What follows is a table of 12 crystals that contain oxygen with their volume per atom, effective hole mass and band gap. None of the values is measured. All were calculated at the TPSS level using VASP.

```
crystal            volume per atom (Å³)  hole mass (mₑ)  band gap (eV)
LiAlO2 (I4_1/amd)                   7.9             1.4          6.125
Si3GeO8 (Cmmm)                      8.3             1.3          3.780
LiGaO2 (I4_1/amd)                   8.8             1.4          3.388
GeO2 (Pbca)                         9.8             4.6          2.204
ZrGeO4 (Cmmm)                      11.4             1.7          1.416
HfZnO3 (R3c)                       11.6             2.7          3.571
Hf2N2O (P-3m1)                     11.8             0.3          1.880
YNbO4 (P2_1)                       12.2             1.9          2.480
TiSnPb2O6 (I4mm)                   13.1             0.6          2.488
Cu2O (Pn-3m)                       13.1             0.4          0.518
ScIn3O6 (Cm)                       13.2             2.4          1.703
BaCaSn2O6 (Amm2)                   13.9             1.4          1.145
```

If we compare the band gap with the volume per atom, the one generally rises as the other falls, though not in every case. TiSnPb2O6 does not fit this tendency: its band gap is larger than that of ZrGeO4 (2.488 eV against 1.416 eV), yet its volume per atom is larger (13.1 Å³ against 11.4 Å³). The band gap spans from 0.518 eV for Cu2O up to 6.125 eV for LiAlO2.